Band gaps across crystals that contain zirconium

For 14 crystals that contain zirconium we calculated the band gaps with LDA in GPAW, and the table collects those values. Before these calculations, the crystal structures had already been relaxed with PBE. The mean atomic mass is set by the formula alone, and the calculations don't enter into it.

```
crystal             structure  band gap (eV)  mean atomic mass (u)
Zr4HfTi3Si8                Pm            0.0                    57
ZrHfNbN3               P2_1/m            0.0                    67
Zr2Hf3C2N3                 Cm            0.0                    78
ZrHfVRe3               P6_3mc            0.0                   147
Sr2ZrPbO6                Pmm2            0.7                    57
ZrCoSb           half-Heusler            1.1                    91
BaZrAg2Te4               Cmm2            1.2                   119
ZrTiSn2O6                Amm2            2.1                    47
ZrHf2Pb3O9                 Pm            2.5                    81
BaZrO3       cubic perovskite            3.0                    55
Y4ZrHf3O14               R-3m            3.0                    55
BaSrZr2O6              P4/mmm            3.1                    50
KLaZr2O6                 Pmma            3.3                    46
ZrGeO4                 P4/nbm            3.4                    38
```

There's a tendency here in the other direction. Where the mean atomic mass is higher, the band gap is usually smaller. Against the trend, BaZrAg2Te4 has a higher mean atomic mass than Zr4HfTi3Si8, 119 u against 57 u, and a band gap that is larger, 1.2 eV against 0.0 eV. Averaged over the 8 crystals that contain oxygen, the band gap is 2.6 eV, while the others come to 0.4 eV.